A look at Poisson's ratio, Debye temperature and volume per atom in crystals of two elements

What follows are the calculated Poisson's ratio, Debye temperature and volume per atom of 15 crystals of two elements. The method was PET-OMat-S, and the program was UPET.

| crystal | structure | Poisson's ratio | elastic Debye temperature (K) | volume per atom (Å³) |
|---|---|---|---|---|
| SnSe2 | I-42d | 0.218 | 116 | 34.57 |
| Sn3As4 | P-43m | 0.199 | 245 | 29.12 |
| Ge7Sn5 | R3 | 0.238 | 256 | 28.96 |
| CuI | zinc blende | 0.366 | 161 | 27.84 |
| In2Ni | antifluorite | 0.320 | 239 | 20.18 |
| Ta2Nb3 | R-3m | 0.444 | 170 | 18.29 |
| FeSe | rock salt | 0.460 | 155 | 17.29 |
| TaW5 | Cmmm | 0.311 | 333 | 16.45 |
| AuPt7 | Fm-3m | 0.411 | 198 | 15.84 |
| AlPt | R-3m | 0.397 | 234 | 15.20 |
| CoIr | Pm | 0.229 | 412 | 12.92 |
| Co3Pt | Cu3Au type | 0.168 | 401 | 12.17 |
| HfO2 | Pca2_1 | 0.274 | 481 | 11.25 |
| Co5Os | R32 | 0.210 | 458 | 11.15 |
| MnNi4 | I4/mmm | 0.181 | 481 | 10.80 |

The Debye temperature and the volume per atom mostly pull in opposite directions. A higher Debye temperature usually comes with a smaller volume per atom. The tendency does not hold for Sn3As4 and FeSe. Of the two, Sn3As4 has the higher Debye temperature, at 245 K compared with 155 K. But its volume per atom of 29.12 Å³ is larger than the 17.29 Å³ of FeSe. The 3 crystals that contain cobalt have a mean Debye temperature of 424 K. The others average 256 K.